## Crystals with the hcp structure compared by basal-plane phonon-limited resistivity at 300 K and maximum zone-centre phonon frequency without LO shift

Below are the basal-plane phonon-limited resistivity at 300 K and maximum zone-centre phonon frequency without LO shift of 7 crystals with the hcp structure, all calculated in the unnamed code at the r2SCAN level.

| crystal | basal-plane phonon-limited resistivity at 300 K (μΩ cm) | max. phonon at Γ, no LO shift (cm⁻¹) |
|---|---|---|
| Be | 3 | 714 |
| Ru | 7 | 259 |
| Cu | 2 | 259 |
| Sc | 85 | 237 |
| Ir | 11 | 199 |
| Lu | 73 | 127 |
| Hf | 28 | 94 |

The maximum zone-centre phonon frequency without LO shift mostly falls as the basal-plane phonon-limited resistivity at 300 K rises: a higher basal-plane phonon-limited resistivity at 300 K tends to come with a lower maximum zone-centre phonon frequency without LO shift. The trend fails for Sc against Hf. With the higher basal-plane phonon-limited resistivity at 300 K (85 μΩ cm against 28 μΩ cm), Sc has the higher maximum zone-centre phonon frequency without LO shift (237 cm⁻¹ against 94 cm⁻¹). Of all entries, Be has the highest maximum zone-centre phonon frequency without LO shift, at 714 cm⁻¹, while Hf has the lowest, at 94 cm⁻¹.